**Table of outward shift of the neighbours, maximum shift of a host atom and defect formation energy for silicon vacancies**

The following table covers 10 silicon vacancies and gives their outward shift of the neighbours, maximum shift of a host atom and defect formation energy as calculated with PBEsol in GPAW.

| crystal | crystal structure | defect | mean outward shift of neighbours (Å) | max. shift of a host atom (Å) | defect formation energy (eV) |
|---|---|---|---|---|---|
| Mg2Si | antifluorite | Si vacancy, cell of 23 atoms | 0.0 | 0.035 | 1.490 |
| SiGeO4 | P-42_1m | Si vacancy, cell of 23 atoms | 0.1 | 0.132 | 14.390 |
| Si2Ge | Cm | Si vacancy (site 1 of 8), cell of 23 atoms | −0.1 | 0.262 | 2.825 |
| Si7SnC8 | Pm | Si vacancy (site 4 of 7), cell of 31 atoms | 0.2 | 0.296 | 7.409 |
| Si3Ge | Pm | Si vacancy (site 3 of 9), cell of 23 atoms | −0.1 | 0.305 | 2.705 |
| Si3Ge5 | R3m | Si vacancy (site 2 of 3), cell of 31 atoms | −0.2 | 0.388 | 2.236 |
| SiSn3C4 | P-43m | Si vacancy, cell of 31 atoms | 0.4 | 0.395 | 8.335 |
| Si6Ge5C | Cm | Si vacancy (site 3 of 4), cell of 35 atoms | −0.4 | 0.455 | 1.583 |
| Si5SnC6 | Cm | Si vacancy (site 3 of 5), cell of 23 atoms | 0.4 | 0.832 | 6.802 |
| Si3Ge2Sn | Imm2 | Si vacancy (site 3 of 3), cell of 29 atoms | −0.5 | 1.778 | 1.042 |

A larger outward shift of the neighbours usually goes with a higher defect formation energy in this set. The trend fails for the Si vacancy in Si5SnC6 against the Si vacancy in SiGeO4: the Si vacancy in Si5SnC6 leads in outward shift of the neighbours (0.4 Å against 0.1 Å), but its defect formation energy is lower (6.802 eV against 14.390 eV). Crystals that contain germanium, 6 in all, average −0.2 Å in outward shift of the neighbours, against 0.2 Å for the remainder.

All defects are neutral, and their energies refer to atoms exchanged with the pure elements.